**Bulk modulus and elastic constant C13 in crystals of space group R-3m**

Here we look at 12 crystals of space group R-3m. The table shows their bulk modulus and elastic constant C13. We calculated these values with SevenNet-0, using SevenNet.

```
crystal     bulk modulus (GPa)  C13 (GPa)
Al4NiAgRu2                 156        120
Al4NiAg3                   116         98
Cu3AgO2                     78         74
NaCu3O2                     69         62
Rb2Al2SO3                   63         25
SrPbF4                      62         45
LiTlF4                      59         38
K2ZnS2O6                    50         23
Rb2ZnSeSO6                  44         19
YbPbTe2                     33         24
NaBiTe2                     27         19
CsMgBr3                     16          8
```

There is a tendency in the table. Crystals with a higher bulk modulus generally show a higher elastic constant C13. It holds for most crystals, but not necessarily for all. Be careful with this trend. For Rb2Al2SO3, the bulk modulus is 63 GPa and the elastic constant C13 is 25 GPa. For SrPbF4, the bulk modulus is 62 GPa and the elastic constant C13 is 45 GPa. Here the higher bulk modulus comes with an elastic constant C13 that is lower.